Tabulated formation energy, maximum zone-centre phonon frequency without LO shift and minimum optical phonon frequency of crystals that contain silver

Calculations with MACE-MPA-0 in MACE provided the formation energy, maximum zone-centre phonon frequency without LO shift and minimum optical phonon frequency of 13 crystals that contain silver, which are listed in the table below.

| crystal | formation energy (eV/atom) | max. phonon at Γ, no LO shift (cm⁻¹) | min. optical phonon at Γ (cm⁻¹) |
|---|---|---|---|
| NdAgO2 (I4_1/amd) | -2.19 | 350 | -33.7 |
| Na12CuAgHg2O8 (Amm2) | -1.11 | 589 | -32.6 |
| CoCu2Ag (P6/mmm) | 0.54 | 310 | -71.1 |
| AlAg6Sb (Pmm2) | 0.00 | 188 | 48.2 |
| In4CuAg (I422) | 0.00 | 160 | 50.5 |
| AlCu2Ag (F-43m) | -0.06 | 247 | 118.4 |
| TaNbAg2O6 (C2/c) | -2.05 | 691 | -32.8 |
| CuAg2Sn (Heusler) | 0.10 | 139 | 78.5 |
| InCu2Ag (F-43m) | 0.09 | 165 | 102.6 |
| Al2Cu3Ag3 (R-3m) | -0.05 | 234 | 45.7 |
| CuAgH2O2 (P-4m2) | -0.52 | 3484 | -70.3 |
| AlAg2BS4 (I-4) | -0.49 | 540 | 42.9 |
| Al4Ag3 (R3m) | -0.04 | 258 | 39.2 |

The highest formation energy in the table belongs to CoCu2Ag (0.54 eV/atom), the lowest to NdAgO2 (-2.19 eV/atom). A crystal with a higher maximum zone-centre phonon frequency without LO shift usually has a lower formation energy, with some exceptions. One counterexample is CoCu2Ag, whose maximum zone-centre phonon frequency without LO shift of 310 cm⁻¹ is higher than that of AlAg6Sb (188 cm⁻¹). Its formation energy of 0.54 eV/atom is nevertheless higher than the 0.00 eV/atom found for AlAg6Sb. Following common practice, the table gives imaginary phonon frequencies as negative numbers, and their presence means the structure is not stable in this form.